### Films with (110) faces: calculated density of states near the Fermi level and work function

The density of states near the Fermi level and work function reported here for 13 films with (110) faces are calculated values. I obtained them with r2SCAN, as implemented in VASP, and list them in the table. The structures used here had been relaxed with PBEsol in advance.

```
crystal        crystal structure                     film  DOS within 0.2 eV of the Fermi level (states/eV per atom)  work function (eV)
MnAu4(110)                  I4/m                    9.1 Å                                                        0.3                4.86
ZrSi(110)                      –  10 Å, Si at the surface                                                        0.3                4.40
Sc3Pb2S5(110)                  –   9 Å, Pb at the surface                                                        0.4                2.97
LiAl2Rh(110)             Heusler                   10.6 Å                                                        0.4                4.34
LiBi(110)                 P4/mmm                   14.1 Å                                                        0.4                3.87
CoSi2(110)              fluorite                    9.4 Å                                                        0.5                4.95
NbAs2(110)                I4/mmm                    7.2 Å                                                        0.5                4.47
YAl(110)               CsCl type                   10.1 Å                                                        0.5                3.26
FeRh(110)              CsCl type                    6.3 Å                                                        0.5                4.83
FeCo(110)                   Cmme                    9.1 Å                                                        0.7                4.31
TaAlCo2(110)              P4/mmm                    9.8 Å                                                        0.9                4.63
PtRu2(110)                  C2/m                    7.8 Å                                                        1.4                4.63
Ni(110)                      fcc                    6.1 Å                                                        1.4                4.46
```

In this set, the work function is largest for CoSi2(110) and smallest for Sc3Pb2S5(110), at 4.95 eV and 2.97 eV respectively. The density of states near the Fermi level and the work function show no consistent relation across these crystals.